The table below lists the degree of spin polarisation near the Fermi level, net spin moment per atom and density of states near the Fermi level of 10 crystals that contain palladium, as I calculated them with PBEsol in FLEUR. The mean atomic mass is listed for reference and follows from the formula alone.

```
crystal,structure,mean atomic mass (u),degree of spin polarisation (%),net moment per atom (μB),DOS within 0.2 eV of the Fermi level (states/eV per atom)
CoNi2Pd,P3m1,70.68,74.8,0.9,1.39
Ni3Pd,P4/mmm,70.62,73.9,0.5,1.58
NiPd,C2/m,82.56,72.3,0.5,1.55
Ni5Pd2Pt,P4/mmm,87.67,71.3,0.5,1.60
Fe2NiPd,P3m1,69.20,61.1,1.6,0.96
MnCo2Ni4Pd,Pmm2,64.25,21.1,1.0,1.52
MnNiPdGe,F-43m,73.17,19.5,1.0,0.58
Mn2CoPdGe2,P-6m2,70.08,15.8,1.0,0.74
MnFe6PdPt2,P4mm,88.66,13.2,1.7,0.89
LiMnPd2,Heusler,68.68,4.4,1.1,0.30
```

As a rule, the density of states near the Fermi level and the degree of spin polarisation near the Fermi level rise together in this table, though not in every case. One deviation concerns Ni5Pd2Pt and CoNi2Pd: with 1.60 states/eV per atom against 1.39 states/eV per atom, Ni5Pd2Pt has the higher density of states near the Fermi level, yet its degree of spin polarisation near the Fermi level, 71.3 %, is lower than the 74.8 % of CoNi2Pd. The tendency likewise fails for MnFe6PdPt2 and MnNiPdGe. With 0.89 states/eV per atom, MnFe6PdPt2 has the higher density of states near the Fermi level of the two (MnNiPdGe: 0.58 states/eV per atom), and still its degree of spin polarisation near the Fermi level of 13.2 % is lower than the 19.5 % of MnNiPdGe. The 5 crystals that contain manganese have a mean degree of spin polarisation near the Fermi level of 14.8 %, the others one of 70.7 %. I would point to NiPd and MnCo2Ni4Pd, whose density of states near the Fermi level is 1.55 states/eV per atom and 1.52 states/eV per atom, nearly the same, while the degree of spin polarisation near the Fermi level is 72.3 % for NiPd and 21.1 % for MnCo2Ni4Pd. The degree of spin polarisation near the Fermi level ranges from 4.4 % for LiMnPd2 to 74.8 % for CoNi2Pd.